Using PBEsol in GPAW 26.7.0, band gap, density and lattice parameter a were calculated for 13 crystals of space group Fm-3m that contain oxygen, and the table gives the results.

| crystal | band gap (eV) | density (g/cm³) | a (Å) |
|---|---|---|---|
| AlRuBi2O6 | 0.000 | 9.377 | 7.6901 |
| Ba2SnPbO6 | 0.000 | 7.805 | 8.4003 |
| Ba2MnWO6 | 0.000 | 7.435 | 8.1655 |
| BaCaTa2O6 | 0.000 | 8.018 | 8.0735 |
| Na2NbBiO6 | 0.965 | 5.657 | 8.0476 |
| ZrHfSn2O6 | 1.683 | 7.179 | 8.2330 |
| K2TaNbO6 | 1.768 | 5.873 | 7.9723 |
| Ba2ZrPbO6 | 2.396 | 7.387 | 8.4420 |
| Ba3WO6 | 2.640 | 6.676 | 8.8294 |
| Ca3WO6 | 2.748 | 4.891 | 8.1598 |
| Sr3WO6 | 2.769 | 5.919 | 8.4761 |
| LaYAl2O6 | 3.050 | 6.022 | 7.4692 |
| Ba2ZrHfO6 | 3.299 | 7.312 | 8.3478 |

Of the crystals in the table, Ba3WO6 has the largest lattice parameter a, 8.8294 Å, and LaYAl2O6 the smallest lattice parameter a, 7.4692 Å. Here, knowing the band gap of a crystal says little about its lattice parameter a. Replacing one element by the next heavier member of its group, as in Ca3WO6 8.1598 Å, Sr3WO6 8.4761 Å, Ba3WO6 8.8294 Å, raises the lattice parameter a at every step. For the 6 crystals that contain barium, the mean lattice parameter a comes to 8.3764 Å. The other crystals give a mean of 8.0069 Å.

Compared with measurement, band gaps from PBEsol are usually too small.